Using GPAW 26.7.0, the effective hole mass, effective electron mass and mean nearest-neighbour distance of 9 crystals of two elements were calculated with revPBE. The results are set out in the table below. Note the difference in kind: the mean atomic mass comes from the formula, not from the calculations.

| crystal | hole mass (mₑ) | electron mass (mₑ) | mean nearest-neighbour distance (Å) | mean atomic mass (u) |
|---|---|---|---|---|
| CdTe (wurtzite) | 0.182 | 0.061 | 2.89 | 120.0 |
| SnC (zinc blende) | 0.135 | 0.054 | 2.21 | 65.4 |
| GaP (zinc blende) | 0.189 | 0.093 | 2.41 | 50.3 |
| CdF2 (fluorite) | 2.769 | 0.388 | 2.40 | 50.1 |
| AlP (zinc blende) | 0.348 | 0.336 | 2.40 | 29.0 |
| CaF2 (fluorite) | 2.157 | 0.557 | 2.42 | 26.0 |
| MgF2 (fluorite) | 2.158 | 0.498 | 2.19 | 20.8 |
| SiC (zinc blende) | 0.481 | 0.295 | 1.91 | 20.0 |
| SiC (P6_3mc) | 0.602 | 0.355 | 1.90 | 20.0 |

Of all the crystals listed, CaF2 has the largest effective electron mass (0.557 mₑ) and SnC the smallest (0.054 mₑ). Crystals with a larger effective electron mass mostly have a larger effective hole mass as well. Compare CaF2 with CdF2. The effective electron mass of CaF2 is 0.557 mₑ, that of CdF2 0.388 mₑ, and yet the effective hole mass of CaF2 (2.157 mₑ) is smaller than that of CdF2 (2.769 mₑ). If we separate the 3 crystals that contain fluorine from the rest, we find a mean effective electron mass of 0.481 mₑ for them and of 0.199 mₑ for the others.